The following table gives calculated values of the electron affinity, minimum direct gap and surface energy for 9 films with (100) faces. All calculations were carried out with r2SCAN in VASP 6.6.1.

| crystal | crystal structure | film | electron affinity (eV) | minimum direct gap (eV) | surface energy (J/m²) |
|---|---|---|---|---|---|
| InTlS2(100) | I4/mcm | 3.9 Å | 4.11 | 1.80 | 0.24 |
| SiGeO4(100) | Cmmm | 9.2 Å | 4.86 | 3.32 | 1.48 |
| ThGeO4(100) | I4_1/amd | 10.9 Å | 2.96 | 4.36 | 0.86 |
| HfO2(100) | I4_1/amd | 8.0 Å | 2.21 | 5.19 | 1.20 |
| BaClF(100) | P4/nmm | 4.3 Å | 1.18 | 6.39 | 0.40 |
| Zn3Se2S(100) | Cmc2_1 | 17.6 Å | 3.63 | 2.48 | 0.39 |
| AlGa4Sb5(100) | Imm2 | 4.3 Å | 3.82 | 1.51 | 0.48 |
| Al2InSbAs2(100) | Imm2 | 10.5 Å | 4.24 | 1.22 | 0.63 |
| SrCl2(100) | Pnnm | 9.9 Å | 2.03 | 5.76 | 0.29 |

The largest minimum direct gap in the table was that of BaClF(100), 6.39 eV, and the smallest was that of Al2InSbAs2(100), 1.22 eV. In most cases, a crystal with a larger electron affinity than another had a smaller minimum direct gap. One exception was SiGeO4(100): its electron affinity was larger than that of AlGa4Sb5(100) (4.86 eV against 3.82 eV), yet its minimum direct gap, 3.32 eV, was larger than the 1.51 eV of AlGa4Sb5(100).